## Computed elastic constant C12, lattice parameter a, longitudinal speed of sound and transverse speed of sound in crystals of space group Fm-3m that contain calcium

I ran PBEsol calculations in GPAW 26.7.0 for 6 crystals of space group Fm-3m that contain calcium, and the table gives the resulting elastic constant C12, lattice parameter a, longitudinal speed of sound and transverse speed of sound.

| crystal | C12 (GPa) | a (Å) | longitudinal speed of sound (km/s) | transverse speed of sound (km/s) |
|---|---|---|---|---|
| BaCa3 | 13.1 | 8.90 | 3.329 | 1.89 |
| Sr2CaMoO6 | 57.8 | 8.22 | 5.954 | 2.69 |
| Ba2CaMoO6 | 62.9 | 8.35 | 6.036 | 3.38 |
| CaMnF6 | 14.8 | 8.10 | 6.097 | 3.11 |
| SrCaTi2O6 | 102.6 | 7.75 | 8.644 | 5.01 |
| Ca2NbAlO6 | 107.1 | 7.66 | 8.687 | 4.98 |

Crystals with a higher elastic constant C12 mostly had a higher transverse speed of sound as well. One exception was Sr2CaMoO6: its elastic constant C12 was higher than that of CaMnF6 (57.8 GPa against 14.8 GPa), yet its transverse speed of sound was lower (2.69 km/s against 3.11 km/s). In terms of elastic constant C12, Ca2NbAlO6 was at the top with 107.1 GPa and BaCa3 at the bottom with 13.1 GPa. Whether all of these crystals can be made was not something the calculations could show, and a few exist only on paper.